Young's modulus, transverse speed of sound and volume per atom of crystals that contain silicon

Given below: Young's modulus, transverse speed of sound and volume per atom of 17 crystals that contain silicon. All values were calculated with PET-OMAD-S, using UPET 0.3.1. Some of these crystals exist only on paper, and calculations of this kind do not show which of them can be made.

```
crystal       structure  Young's modulus (GPa)  transverse speed of sound (km/s)  volume per atom (Å³)
WMoSi4             Pmmn                 389.49                               4.5                  13.3
TiSi               Cmmm                 133.71                               3.3                  14.1
Ti3VSi2Ge2         Pmmm                  86.42                               2.3                  14.5
PdSi4              Ccce                 137.96                               3.3                  15.0
HfTi2NbSi4         Pmmm                 100.06                               2.4                  15.3
Zr3TiSi4             Pm                 225.79                               4.1                  16.6
Si7C                 Pm                 148.90                               4.8                  17.2
Zr4Ag4Si3Ge5       I4mm                 163.94                               2.9                  17.2
SiGe          NiAs type                  73.94                               2.4                  17.6
Si10GeC              Cm                 140.38                               4.5                  18.4
Si10SnC            C222                 136.96                               4.2                  18.8
Si7Ge3             Imm2                 118.75                               3.8                  20.7
Mg8Si3Sn          Pm-3m                  86.33                               3.8                  22.1
Li2HgSiSe4         Aem2                  33.75                               1.6                  23.9
AlAgSiTeSe3          P1                  49.57                               2.0                  25.3
Mg2SiSnAs4          I-4                  58.91                               2.4                  25.4
Cd2SiSnAs4         Aem2                  63.81                               2.1                  25.9
```

Crystals with a higher Young's modulus mostly have a higher transverse speed of sound as well. Zr4Ag4Si3Ge5 and Si10SnC go against this. Zr4Ag4Si3Ge5 has the higher Young's modulus (163.94 GPa against 136.96 GPa), yet its transverse speed of sound is lower: 2.9 km/s against 4.2 km/s. A further counterexample is Zr3TiSi4 compared with Si10GeC. Its Young's modulus is higher (225.79 GPa against 140.38 GPa), and its transverse speed of sound is nevertheless lower (4.1 km/s against 4.5 km/s). Ti3VSi2Ge2 and Mg8Si3Sn: Young's modulus 86.42 GPa and 86.33 GPa, transverse speed of sound 2.3 km/s and 3.8 km/s. Almost equal in the one, clearly apart in the other. Of all entries, Si7C has the highest transverse speed of sound and Li2HgSiSe4 the lowest: 4.8 km/s and 1.6 km/s.